# Computed mean nearest-neighbour distance and density of states near the Fermi level for films that contain silver

We calculate mean nearest-neighbour distance and density of states near the Fermi level for 7 films that contain silver with LDA, running SIESTA, and list the results below.

```
crystal,crystal structure,film,mean nearest-neighbour distance (Å),DOS within 0.2 eV of the Fermi level (states/eV per atom)
CuAg(001),–,"9 Å, Ag at the surface",2.528,0.27
Cu3Ag3Sb2(100),–,"9 Å, Ag at the surface",2.645,0.27
Cu5Ag2(0001),–,"14 Å, Ag at the surface",2.487,0.28
Ag3Au2(10-11),R-3m,9.9 Å,2.792,0.30
In3Ag3Au2(0001),–,"10 Å, In at the surface",2.880,0.33
InCu2Ag(001),–,"9 Å, In at the surface",2.545,0.34
NiCu4Ag2(001),–,"8 Å, Ag at the surface",2.462,0.39
```

We find no clear link between the mean nearest-neighbour distance and the density of states near the Fermi level for these crystals.